Calculations with GFN1-xTB in tblite supplied the maximum zone-centre phonon frequency without LO shift, mean nearest-neighbour distance and density shown for the 11 crystals of three elements in this table. Mean atomic masses are listed for reference. They follow from the formulas rather than from the calculations.

\begin{tabular}{lrrrrr}
\hline
crystal & structure & max. phonon at Γ, no LO shift (cm⁻¹) & mean nearest-neighbour distance (Å) & density (g/cm³) & mean atomic mass (u) \\
\hline
In6SbAs5 & P3m1 & 237.31 & 2.6473 & 5.6 & 98.77 \\
In7As6P & R3m & 337.57 & 2.6196 & 5.5 & 91.73 \\
In7As3P4 & Cm & 342.63 & 2.5896 & 5.0 & 82.31 \\
In3AsP2 & Pmm2 & 344.83 & 2.5884 & 4.9 & 80.22 \\
Si5Ge7Sn2 & Imm2 & 349.00 & 2.4663 & 4.3 & 63.30 \\
Al8BiAs7 & Pmm2 & 359.18 & 2.4607 & 4.2 & 59.33 \\
TiIn3N4 & Pm-3m & 426.46 & 2.2905 & 7.7 & 56.04 \\
NbRu3O8 & R-3 & 454.32 & 1.9849 & 7.4 & 43.68 \\
LiW6Se8 & R-3 & 471.08 & 2.5418 & 9.9 & 116.12 \\
Ru3PbO8 & Cmmm & 525.45 & 1.9513 & 7.6 & 53.20 \\
LiZnC12 & P6/mmm & 1431.42 & 1.6378 & 2.3 & 15.46 \\
\hline
\end{tabular}

- The highest maximum zone-centre phonon frequency without LO shift in the set belongs to LiZnC12 (1431.42 cm⁻¹), and the lowest belongs to In6SbAs5 (237.31 cm⁻¹).
- Crystals with a higher maximum zone-centre phonon frequency without LO shift tend to have a smaller mean nearest-neighbour distance, though the trend is not strict.
- Not every pair follows it, however. For LiW6Se8 the maximum zone-centre phonon frequency without LO shift is 471.08 cm⁻¹ and for Al8BiAs7 it is 359.18 cm⁻¹, so LiW6Se8 has the higher maximum zone-centre phonon frequency without LO shift, but its mean nearest-neighbour distance of 2.5418 Å is larger than the 2.4607 Å found for Al8BiAs7.
- A mean maximum zone-centre phonon frequency without LO shift of 324.30 cm⁻¹ is found for the 5 crystals that contain arsenic, compared with 609.62 cm⁻¹ for all other entries.